Below are the volume per atom and density of 11 crystals of three elements, as calculated using PBE in VASP 6.6.1. The mean atomic mass is not a calculated result: it follows directly from the chemical formula.

```
crystal   structure  mean atomic mass (u)  volume per atom (Å³)  density (g/cm³)
SrRhB3         Cmmm                 44.59                 14.28             5.18
Al2B3P5       I-4m2                 24.13                 15.09             2.65
Y2CdO4         P3m1                 50.60                 16.05             5.24
Be4TeSe3      P-43m                 50.07                 18.84             4.41
Mg3CdS2       P-3m1                 41.57                 20.36             3.39
NaMg2Si2      P-3m1                 25.55                 22.16             1.92
Hf2AuSb3      P-4m2                153.21                 22.98            11.07
PrW2I2       P4/mmm                152.48                 26.44             9.58
LiYP          P-6m2                 42.27                 27.77             2.53
MgSnSb2       P-4m2                 96.63                 35.79             4.48
ScSbTe3        Cmmm                109.90                 40.37             4.52
```

The data suggest that the mean atomic mass is generally higher for crystals with a higher density. SrRhB3 and MgSnSb2 are an exception: the density of SrRhB3 is higher (5.18 g/cm³ against 4.48 g/cm³), but its mean atomic mass of 44.59 u is lower than that of MgSnSb2 (96.63 u). Although the atoms of MgSnSb2 are heavier than those of SrRhB3, MgSnSb2 is less dense. The reason is its larger volume per atom, 35.79 Å³ compared with 14.28 Å³. Y2CdO4 and ScSbTe3 are a further exception: Y2CdO4 has the higher density (5.24 g/cm³ against 4.52 g/cm³), yet its mean atomic mass, at 50.60 u, is lower than that of ScSbTe3 at 109.90 u. ScSbTe3 is the less dense of the two despite its heavier atoms, because they take up more room: 40.37 Å³ per atom against 16.05 Å³ for Y2CdO4.

PBE typically overestimates volumes slightly, which leaves densities slightly underestimated.